**Elastic constant C44, density, Debye temperature and shear modulus of crystals that contain zinc**

The table below gathers 14 crystals that contain zinc and gives their elastic constant C44, density, Debye temperature and shear modulus, all calculated with PET-MAD-S 1.6 in UPET 0.3.1.

\begin{tabular}{lrrrrr}
\hline
crystal & structure & C44 (GPa) & density (g/cm³) & elastic Debye temperature (K) & shear modulus (GPa) \\
\hline
ZnAlAsS & R3m & 34 & 3.9 & 372 & 37.5 \\
LuYZnOs & F-43m & 44 & 10.8 & 224 & 35.6 \\
ZnCu2SiS4 & I-4 & 46 & 4.0 & 363 & 32.9 \\
ZnSnAs2 & I-42d & 44 & 5.5 & 275 & 32.7 \\
ZnSnAs2 & P3m1 & 23 & 5.4 & 266 & 30.3 \\
Sr2ZnH6 & I4/mmm & 34 & 3.9 & 381 & 26.7 \\
Th2Zn & I4/mcm & 28 & 11.0 & 173 & 26.4 \\
Zn2Ag3 & R-3m & 20 & 9.3 & 216 & 24.6 \\
ZnTe & zinc blende & 32 & 5.6 & 226 & 24.0 \\
Zn2Cd2TeSe2S & P3m1 & 17 & 5.3 & 217 & 20.0 \\
Zn2Cd2Te3Se & R3m & 15 & 5.6 & 192 & 18.0 \\
Zn3Hg3Te4Se2 & P3m1 & 17 & 6.8 & 173 & 17.6 \\
TiZnI6 & R-3 & 12 & 5.4 & 159 & 12.8 \\
ZnPtAs2 & R3m & 8 & 7.8 & 146 & 11.3 \\
\hline
\end{tabular}

Of all the crystals listed, ZnCu2SiS4 has the highest elastic constant C44, namely 46 GPa, and ZnPtAs2 the lowest, namely 8 GPa. In most cases, the crystals with the higher shear modulus are also the ones with the higher elastic constant C44. Not every crystal follows suit. Although ZnAlAsS exceeds ZnCu2SiS4 in shear modulus, with 37.5 GPa against 32.9 GPa, its elastic constant C44 of 34 GPa is lower than that of ZnCu2SiS4, which is 46 GPa. A second exception involves ZnSnAs2 (P3m1) and ZnTe: ZnSnAs2 (P3m1) has the higher shear modulus, 30.3 GPa against 24.0 GPa, yet its elastic constant C44 is lower, at 23 GPa compared with 32 GPa for ZnTe. The 3 crystals in the table that contain selenium have a mean elastic constant C44 of 16 GPa, compared with 30 GPa for the rest.

Calculations like these do not establish that every crystal listed can be made, and some exist only as theoretical proposals.